Using the unnamed code at the PBEsol level, we obtain the change in volume per atom, substitution energy and distance to the site's neighbours of 9 point defects in crystals that contain lead, listed in the table.

```
crystal    crystal structure                      defect  change in volume (%)  substitution energy (eV)  mean distance to neighbours (Å)
Pb3SeS2               I4/mmm  As-doped, cell of 30 atoms                -0.220                       1.7                           2.9520
Pb7Te2S5                C2/m  Cu-doped, cell of 28 atoms                -2.296                       1.5                           2.7732
Sn3PbTe4                Cmmm  Cu-doped, cell of 32 atoms                -1.313                       1.1                           2.9595
SnPb3Se4              Pmn2_1  Ge-doped, cell of 32 atoms                -0.922                       0.7                           2.9569
LaAuPb                P6_3mc  Sr-doped, cell of 24 atoms                 0.223                       0.4                           3.5016
ZrTiPb2O6               P4mm   F-doped, cell of 30 atoms                 1.466                       0.3                           2.1241
PbTe               rock salt   S-doped, cell of 32 atoms                -0.986                      -0.1                           3.0942
Ta3Pb                  Pm-3n  Hf-doped, cell of 32 atoms                 0.631                      -0.1                           3.1150
PbO2                    Pa-3  Nb-doped, cell of 48 atoms                -0.854                      -6.8                           2.0078
```

The largest value of the distance to the site's neighbours belongs to Sr-doped LaAuPb (3.5016 Å) and the smallest to Nb-doped PbO2 (2.0078 Å). We find no clear connection between the change in volume per atom and the distance to the site's neighbours here.

The protocol considers neutral defects only and references their energies to the pure elements for the exchanged atoms.